The following table collects calculated values of the density of states near the Fermi level and substitution energy for 8 barium-doped crystals. Each value was obtained with PBE, as implemented in CP2K 2026.2.

```json
[
  {"crystal": "SrGa2H2", "crystal structure": "P-3m1", "defect": "Ba-doped, cell of 40 atoms", "DOS within 0.4 eV of the Fermi level (states/eV per atom)": 0.061, "substitution energy (eV)": -0.2},
  {"crystal": "Sr2TiTaO6", "crystal structure": "P4/mmm", "defect": "Ba-doped, cell of 40 atoms", "DOS within 0.4 eV of the Fermi level (states/eV per atom)": 0.218, "substitution energy (eV)": 0.2},
  {"crystal": "Rb4Au7Sn2", "crystal structure": "R-3m", "defect": "Ba-doped, cell of 26 atoms", "DOS within 0.4 eV of the Fermi level (states/eV per atom)": 0.289, "substitution energy (eV)": -0.7},
  {"crystal": "Sr4Sn2BiSbP4", "crystal structure": "I4mm", "defect": "Ba-doped, cell of 24 atoms", "DOS within 0.4 eV of the Fermi level (states/eV per atom)": 0.320, "substitution energy (eV)": 0.0},
  {"crystal": "Sr2TiRuO6", "crystal structure": "P4/mmm", "defect": "Ba-doped, cell of 40 atoms", "DOS within 0.4 eV of the Fermi level (states/eV per atom)": 0.384, "substitution energy (eV)": 0.3},
  {"crystal": "SrPd2As2", "crystal structure": "I4/mmm", "defect": "Ba-doped, cell of 25 atoms", "DOS within 0.4 eV of the Fermi level (states/eV per atom)": 0.471, "substitution energy (eV)": 0.1},
  {"crystal": "SrPt2", "crystal structure": "cubic Laves", "defect": "Ba-doped, cell of 24 atoms", "DOS within 0.4 eV of the Fermi level (states/eV per atom)": 0.573, "substitution energy (eV)": 0.4},
  {"crystal": "Cs", "crystal structure": "hcp", "defect": "Ba-doped, cell of 36 atoms", "DOS within 0.4 eV of the Fermi level (states/eV per atom)": 1.250, "substitution energy (eV)": 0.6}
]
```

Where the density of states near the Fermi level is higher, the substitution energy is mostly higher too. Ba-doped Sr4Sn2BiSbP4 and Ba-doped Sr2TiTaO6 run against this tendency. Ba-doped Sr4Sn2BiSbP4 has the higher density of states near the Fermi level (0.320 states/eV per atom against 0.218 states/eV per atom), yet its substitution energy is lower (0.0 eV against 0.2 eV). The substitution energy ranges from −0.7 eV for Ba-doped Rb4Au7Sn2 to 0.6 eV for Ba-doped Cs. The defects are neutral. Their energies refer to atoms exchanged with the pure elements.